**Volume per atom, formation energy and density of crystals that contain arsenic**

For 11 crystals that contain arsenic, the table gives the volume per atom, formation energy and density as calculated with LDA. The calculations were run in SIESTA.

| crystal | structure | volume per atom (Å³) | formation energy (eV/atom) | density (g/cm³) |
|---|---|---|---|---|
| Li2AuAsS4 | P-42m | 19.819 | -0.569 | 4.34 |
| AlGaSbAs | R3m | 25.614 | -0.218 | 4.75 |
| K2ZnPbAs2 | P-6m2 | 29.098 | -0.197 | 4.76 |
| AlGa3SbAs3 | P3m1 | 24.003 | -0.252 | 5.04 |
| AlGa2InAs4 | Cm | 23.819 | -0.321 | 5.06 |
| AlIn3As4 | Cm | 26.430 | -0.285 | 5.27 |
| Ga2InAs3 | P3m1 | 24.244 | -0.261 | 5.47 |
| NaScZn4As4 | P2/m | 18.532 | -0.438 | 5.64 |
| Ga2AsN | P3m1 | 16.449 | -0.264 | 5.76 |
| GaIn5AsN5 | Cm | 16.326 | -0.288 | 6.69 |
| TaNbMo2As8 | P1 | 17.061 | -0.404 | 8.64 |

Of all the crystals here, TaNbMo2As8 has the highest density (8.64 g/cm³), while Li2AuAsS4 has the lowest (4.34 g/cm³). As a rule, a higher density goes with a smaller volume per atom in this table, with some exceptions. This does not hold for AlIn3As4 and Li2AuAsS4. Although AlIn3As4 has a higher density, 5.27 g/cm³ against 4.34 g/cm³, its volume per atom of 26.430 Å³ is larger than the 19.819 Å³ of Li2AuAsS4. It might seem that AlIn3As4, with the larger volume per atom, should be less dense than Li2AuAsS4. It is denser, though, because its atoms are heavier on average, at 83.89 u compared with 51.75 u.